We now look at 12 point defects in crystals that contain indium. Their substitution energy and distance to the site's neighbours, as given below, come from SevenNet-0 calculations carried out in SevenNet 0.13.0.

```
crystal     crystal structure                      defect  substitution energy (eV)  mean distance to neighbours (Å)
ScGaInN3                 P3m1  Al-doped, cell of 24 atoms                    -1.891                            2.159
AlGaInN3                 P3m1  Cd-doped, cell of 36 atoms                     1.606                            2.188
AlGa4In3P8                 Pm  Ru-doped, cell of 32 atoms                     0.549                            2.284
In2O3                    Ia-3  Ce-doped, cell of 40 atoms                    -4.439                            2.287
Hf3InN4                 Pm-3m  Sc-doped, cell of 64 atoms                    -0.900                            2.303
GaIn2As3                 P3m1  Si-doped, cell of 36 atoms                     0.747                            2.485
Cs2NaInF6               Fm-3m   K-doped, cell of 40 atoms                     0.043                            2.512
AlInAsP                  P3m1   S-doped, cell of 36 atoms                    -0.381                            2.528
InMo3Se3               P6_3/m  Cr-doped, cell of 28 atoms                     0.490                            2.643
AlIn5P6                 P-4m2  Te-doped, cell of 24 atoms                     0.252                            2.863
In3AsP2                 I-4m2  Te-doped, cell of 30 atoms                     0.100                            2.881
Sc6InCd                 P-6m2  Al-doped, cell of 48 atoms                     0.206                            3.176
```

Among these crystals, Al-doped Sc6InCd has the largest distance to the site's neighbours, at 3.176 Å, and Al-doped ScGaInN3 the smallest distance to the site's neighbours, at 2.159 Å. In this table, the distance to the site's neighbours and the substitution energy show no clear relation to each other.

The defect energies are for neutral defects, with atoms exchanged with the pure elements.